### Computed density, lattice parameter a and formation energy for crystals with the Heusler structure that contain ruthenium

For 12 crystals with the Heusler structure that contain ruthenium, we calculated the density, lattice parameter a and formation energy with MACE-MPA-0, using MACE 0.3.16. The results are collected in the table below. The mean atomic mass in the table is not a result of the calculations but follows directly from the formula.

| crystal | mean atomic mass (u) | density (g/cm³) | a (Å) | formation energy (eV/atom) |
|---|---|---|---|---|
| TiAl2Ru | 50.73 | 5.71 | 6.178 | -0.468 |
| LiGa2Ru | 61.86 | 7.52 | 6.024 | -0.350 |
| Co2RuSi | 61.76 | 8.60 | 5.757 | -0.005 |
| CrAlRu2 | 70.28 | 8.65 | 5.998 | -0.373 |
| AlRuMo2 | 79.99 | 8.79 | 6.229 | 0.164 |
| NbAlRu2 | 80.51 | 9.00 | 6.195 | -0.634 |
| MnRu2Si | 71.29 | 9.09 | 5.928 | -0.478 |
| FeNi2Ru | 68.58 | 9.21 | 5.826 | 0.228 |
| Ni2RuGe | 72.77 | 9.60 | 5.861 | 0.091 |
| Ni2RuSn | 84.29 | 10.07 | 6.058 | 0.091 |
| TaAgRu2 | 122.74 | 12.99 | 6.308 | 0.117 |
| TaRu2Sn | 125.45 | 13.23 | 6.316 | -0.294 |

Of all entries, TaRu2Sn shows the largest lattice parameter a and Co2RuSi the smallest, at 6.316 Å and 5.757 Å respectively. A larger lattice parameter a is mostly accompanied by a higher mean atomic mass in this set, though not in every case. TiAl2Ru runs against this trend. Its lattice parameter a is larger than that of Ni2RuGe (6.178 Å against 5.861 Å), yet its mean atomic mass is lower (50.73 u against 72.77 u). Taking only the 3 crystals that contain nickel, the mean lattice parameter a comes to 5.915 Å. Over all other entries it is 6.104 Å.